### Table of band gaps for crystals of space group P2/m that contain oxygen

This exercise uses calculated data for 6 crystals of space group P2/m that contain oxygen. The table gives band gaps, obtained with PBEsol in SIESTA. The crystal structures were relaxed beforehand with r2SCAN. Note on the mass column: it comes from the formula alone, not from the calculations.

```
crystal,mean atomic mass (u),band gap (eV)
BaSrHfSnO6,61.8,3.25
ZrHf2GeO8,54.1,2.45
Nb2O5,38.0,1.51
HfTiO,80.8,0.00
Cu2PdPtO4,61.6,0.00
NbVMo2O8,38.6,0.00
```

We look for a trend between the mean atomic mass and the band gap. This table shows none. Split the table into two groups. The 3 crystals that contain hafnium have a mean band gap of 1.90 eV. The others have a mean of 0.50 eV.